### Calculated minimum optical phonon frequency and lattice parameter a of crystals of space group Pmm2 that contain iodine

Each row gives one of 8 crystals of space group Pmm2 that contain iodine. The columns hold the minimum optical phonon frequency and lattice parameter a, as calculated with PBE+D3(BJ) in VASP 6.6.1.

\begin{tabular}{lrr}
\hline
crystal & min. optical phonon at Γ (cm⁻¹) & a (Å) \\
\hline
SrPbAsI & -30.4 & 4.3428 \\
BaPbPI & -35.9 & 4.3139 \\
SrPbPI & -30.8 & 4.2485 \\
MgCdI2Br2 & 26.6 & 4.2225 \\
CaPbPI & -33.8 & 4.1845 \\
ZnCdI2Br2 & 25.5 & 4.1109 \\
ZrTiI2N2 & 39.7 & 3.6261 \\
Ti2IBrN2 & 48.2 & 3.4194 \\
\hline
\end{tabular}

The lattice parameter a ranges from 3.4194 Å for Ti2IBrN2 to 4.3428 Å for SrPbAsI. Sorting by minimum optical phonon frequency roughly sorts by lattice parameter a in the opposite direction. The match is not exact. SrPbAsI has a higher minimum optical phonon frequency than CaPbPI, at −30.4 cm⁻¹ against −33.8 cm⁻¹. Yet its lattice parameter a is larger, at 4.3428 Å against 4.1845 Å. CaPbPI 4.1845 Å, SrPbPI 4.2485 Å, BaPbPI 4.3139 Å: one element is replaced by the one below it in the same group. The lattice parameter a goes up every time. Split the table into the 4 crystals that contain lead and the rest. The mean lattice parameter a is 4.2724 Å for the first group and 3.8447 Å for the second.

Phonon frequencies with a minus sign are imaginary frequencies. The presence of an imaginary frequency indicates that the structure is not stable in its current form. The calculations say nothing about whether these crystals can be made. Some have only been computed.